This entry gives distance to the site's neighbours, substitution energy and density of states near the Fermi level for 7 oxygen-doped crystals. The values come from PBEsol calculations in VASP 6.6.1.

```
crystal  crystal structure                                                               defect  mean distance to neighbours (Å)  substitution energy (eV)  DOS within 0.4 eV of the Fermi level (states/eV per atom)
Nb2N                 P-31m                                            O-doped, cell of 27 atoms                           2.1616                      -0.6                                                        0.5
Hf3AlN                Cmcm                                            O-doped, cell of 30 atoms                           2.2551                      -1.2                                                        0.5
Ti8CN3               P-4m2                                            O-doped, cell of 24 atoms                           2.0785                      -1.6                                                        0.5
WC                 WC type  O-doped, −1.5% biaxial strain in the (0001) plane, cell of 36 atoms                           2.2059                      -1.8                                                        0.1
Ti3InN4              Pm-3m                                            O-doped, cell of 32 atoms                           2.3399                      -2.1                                                        0.4
TaNbC2                R-3m                                            O-doped, cell of 28 atoms                           2.3460                      -2.8                                                        0.3
HfTiC2              P4/mmm                                            O-doped, cell of 32 atoms                           2.2907                      -4.5                                                        0.2
```

There is a tendency here. Crystals with a larger distance to the site's neighbours usually have a lower substitution energy. Compare O-doped Nb2N with O-doped Ti8CN3. O-doped Nb2N has the larger distance to the site's neighbours (2.1616 Å against 2.0785 Å), but its substitution energy is higher (-0.6 eV against -1.6 eV). Defects: neutral. Reference for exchanged atoms: the pure elements.